The table below lists the distance to the site's neighbours and substitution energy of 10 magnesium-doped crystals, all calculated with PET-OMat-S in UPET 0.3.1.

```
crystal    crystal structure                      defect  mean distance to neighbours (Å)  substitution energy (eV)
Na3In2Ag               Fd-3m  Mg-doped, cell of 24 atoms                            3.031                       0.0
InAlSb2                  R3m  Mg-doped, cell of 28 atoms                            2.790                       0.0
Ti5Ge3              P6_3/mcm  Mg-doped, cell of 32 atoms                            2.706                       1.6
VInCd2As4                I-4  Mg-doped, cell of 32 atoms                            2.656                      −0.7
Ni4As3Se5                 R3  Mg-doped, cell of 24 atoms                            2.642                       0.0
Si3Ge4Sn               P-43m  Mg-doped, cell of 32 atoms                            2.564                       1.0
KNi2Se2               I4/mmm  Mg-doped, cell of 25 atoms                            2.545                      −1.4
GaP                 wurtzite  Mg-doped, cell of 36 atoms                            2.487                       0.3
CdS              zinc blende  Mg-doped, cell of 32 atoms                            2.480                      −1.5
GaAl3N4                   Pm  Mg-doped, cell of 32 atoms                            2.062                       2.4
```

Plotting distance to the site's neighbours against substitution energy for this table would show a scatter without a clear trend. Among the crystals, 3 contain indium. Their distance to the site's neighbours averages 2.826 Å, and that of the other crystals averages 2.498 Å. The largest distance to the site's neighbours in the table belongs to Mg-doped Na3In2Ag (3.031 Å). The smallest belongs to Mg-doped GaAl3N4 (2.062 Å).

These are neutral defects, and the energies count atoms as exchanged with the pure elements.